# Maximum atomic spin moments for a set of crystals of space group Pm-3m

We report calculated maximum atomic spin moments for 7 crystals of space group Pm-3m. Calculations used LDA in CP2K 2026.2. The calculations used structures relaxed at the PBEsol level. The mean atomic mass column is obtained from composition alone, not from the calculations.

| crystal | mean atomic mass (u) | max. spin moment of an atom (μB) |
|---|---|---|
| MgMn3C | 40 | 2.44 |
| AlFe3C | 41 | 1.12 |
| AlFe3Si | 45 | 1.85 |
| Mn3InC | 58 | 2.05 |
| Zr3VO8 | 38 | 1.19 |
| AlFe3H | 39 | 2.12 |
| AlFe3B | 41 | 1.51 |

Mean atomic mass varies independently of maximum atomic spin moment across the listed crystals, as far as the table shows. The largest maximum atomic spin moment is found for MgMn3C, the smallest maximum atomic spin moment for AlFe3C.